## Table of electronic permittivity, static permittivity and band gap for crystals that contain tin

Calculated values of electronic permittivity, static permittivity and band gap are given for 6 crystals that contain tin. All calculations were carried out in the unnamed code at the PBE level.

| crystal | electronic relative permittivity | static relative permittivity | band gap (eV) |
|---|---|---|---|
| Si2GeSn3C6 (Cm) | 8.761 | 12.58 | 1.076 |
| SiGe4SnN8 (R3m) | 7.036 | 17.67 | 1.397 |
| SnSiO4 (Cmmm) | 4.198 | 14.27 | 1.831 |
| MgSnB2O6 (R-3) | 3.419 | 8.92 | 3.611 |
| CaSnB2O6 (R-3) | 3.322 | 9.36 | 3.715 |
| Cs2SnF6 (P-3m1) | 2.197 | 8.69 | 5.411 |

Without exception, the order of the crystals by electronic permittivity is the opposite of their order by band gap. Of the crystals listed, Cs2SnF6 has the largest band gap, 5.411 eV, and Si2GeSn3C6 has the smallest band gap, 1.076 eV. Averaged over the 3 crystals that contain silicon, the band gap is 1.435 eV. For the remaining crystals the mean is 4.246 eV. No statement on the synthesis of these crystals is implied by the calculations, and a number of them are hypothetical.